The table lists volume per atom and Fermi velocity for 6 crystals of two elements, calculated with LDA in VASP 6.6.1.

```
crystal,volume per atom (Å³),mean Fermi velocity (×10⁵ m/s)
SrHg (CsCl type),28.77,6.62
ZrAu (CsCl type),18.99,3.89
TaW2 (Fmmm),15.92,8.27
NbMo (Cmmm),16.13,8.05
PbC (WC type),16.31,7.63
IrW (P4/mmm),14.54,8.11
```

The Fermi velocity spans 3.89 ×10⁵ m/s (ZrAu) to 8.27 ×10⁵ m/s (TaW2). As a rule, though not without exceptions, a crystal with a larger volume per atom has a lower Fermi velocity. Not every pair follows this. For SrHg the volume per atom is 28.77 Å³, for ZrAu it is 18.99 Å³, yet the Fermi velocity of SrHg, at 6.62 ×10⁵ m/s, is higher than the 3.89 ×10⁵ m/s of ZrAu. Volumes from LDA tend to be slightly smaller than measured ones, which makes the densities slightly too high.